Minimum direct gaps of crystals that contain caesium

This table covers 7 crystals that contain caesium. Listed are minimum direct gaps, calculated at the HSE06@PBE level with GPAW. The calculations used structures previously relaxed with PBE. Mean atomic mass comes directly from the chemical formula, not from the calculations.

```json
[
  {"crystal": "Cs2Pb2I3Cl3", "structure": "Pmmm", "minimum direct gap (eV)": 1.9, "mean atomic mass (u)": 116.7},
  {"crystal": "Cs2GePbBr6", "structure": "P4/mmm", "minimum direct gap (eV)": 1.6, "mean atomic mass (u)": 102.5},
  {"crystal": "Cs4NbBiBr12", "structure": "R-3m", "minimum direct gap (eV)": 1.7, "mean atomic mass (u)": 99.6},
  {"crystal": "Cs2HBr", "structure": "P4/mmm", "minimum direct gap (eV)": 4.3, "mean atomic mass (u)": 86.7},
  {"crystal": "Cs2InAgCl6", "structure": "Fm-3m", "minimum direct gap (eV)": 2.4, "mean atomic mass (u)": 70.1},
  {"crystal": "CsRbLi4Br6", "structure": "C2/m", "minimum direct gap (eV)": 5.3, "mean atomic mass (u)": 60.5},
  {"crystal": "CsRbGeF6", "structure": "F-43m", "minimum direct gap (eV)": 8.2, "mean atomic mass (u)": 45.0}
]
```

Crystals with a larger minimum direct gap mostly have a lower mean atomic mass. An exception: Cs2Pb2I3Cl3 has a minimum direct gap of 1.9 eV against 1.6 eV for Cs2GePbBr6, so the larger value, but a mean atomic mass of 116.7 u against 102.5 u, which is higher.